Table lists 10 crystals of space group P2_1/c with minimum direct gaps, calculated with HSE06@PBE in GPAW. Before the runs, all structures had been relaxed with PBEsol. Note on mean atomic mass: derived from the formula only.

| crystal | minimum direct gap (eV) | mean atomic mass (u) |
|---|---|---|
| RbAuBr4 | 2.641 | 100 |
| ZrSe2 | 1.447 | 83 |
| RbAuCl4 | 2.811 | 71 |
| AgP2 | 1.341 | 57 |
| ZrS2 | 1.921 | 52 |
| Sn2As2O7 | 3.261 | 45 |
| ZrNF | 4.023 | 41 |
| ZrO2 | 5.631 | 41 |
| CaMgO4 | 5.872 | 21 |
| LiCO2 | 5.265 | 13 |

Where the minimum direct gap is larger, the mean atomic mass is mostly lower. Exception: RbAuBr4 has the larger minimum direct gap (2.641 eV vs 1.341 eV for AgP2), but its mean atomic mass is higher (100 u vs 57 u). Another exception: the minimum direct gap of RbAuCl4 is larger than that of ZrS2 (2.811 eV vs. 1.921 eV), yet the mean atomic mass of RbAuCl4 is higher (71 u vs. 52 u). Group series ZrO2 5.631 eV, ZrS2 1.921 eV, ZrSe2 1.447 eV: minimum direct gap goes down at each step. Of all entries, CaMgO4 has the largest minimum direct gap and AgP2 the smallest (5.872 eV and 1.341 eV). 4 crystals contain oxygen. Their mean minimum direct gap is 5.007 eV, against 2.364 eV for the rest.